### Results for point defects in crystals that contain tin: distance to the site's neighbours and change in volume per atom

For 16 point defects in crystals that contain tin, the table gives the distance to the site's neighbours and change in volume per atom. These are calculated values, obtained with PET-OMat-S in UPET.

```
crystal      crystal structure                      defect  mean distance to neighbours (Å)  change in volume (%)
SiGe3Sn2N8                  Pm  Al-doped, cell of 28 atoms                             1.86                  -2.3
GeSnO4                    Cmmm   V-doped, cell of 24 atoms                             1.98                   0.6
Cu4SnN4                  P-43m                       25% C                             2.05                   0.6
SiGe2Sn                    R3m                     6.25% C                             2.21                  -3.8
Cu2ZnSnSe4                 I-4   W-doped, cell of 40 atoms                             2.42                  -0.8
SrSnO3                    Imma                     16.7% S                             2.50                  12.3
Si6Ge5Sn                  P3m1                    16.7% Al                             2.51                   1.9
Si3Ge4Sn                  Amm2  Sb-doped, cell of 32 atoms                             2.68                   1.8
Cu3Sn2Bi                 P-3m1                      25% As                             2.71                  -2.5
Si2Ge5Sn                   R3m                    12.5% Sb                             2.72                   2.2
Cu3Sn                 P6_3/mmc                    8.33% Pt                             2.76                   1.5
Mg2CdSnSe4              P4/mmm  In-doped, cell of 32 atoms                             2.87                   0.6
CuAgSn                  I4/mmm                      25% Au                             2.90                   3.5
Cu3Au3Sn2                 Amm2                    16.7% Zn                             2.91                   0.0
Sn2Pb5Se3S4               Imm2                     12.5% P                             2.91                  -0.6
Au5Sn                      R32                      20% Pd                             2.95                  -3.2
```

In this table, Au5Sn with 20% Pd has the largest distance to the site's neighbours, at 2.95 Å, and Al-doped SiGe3Sn2N8 the smallest, at 1.86 Å. Sorting the crystals by change in volume per atom does not put them in any recognizable order of distance to the site's neighbours. Averaged over the 6 crystals that contain germanium, the distance to the site's neighbours is 2.33 Å. For the rest of the table it is 2.70 Å.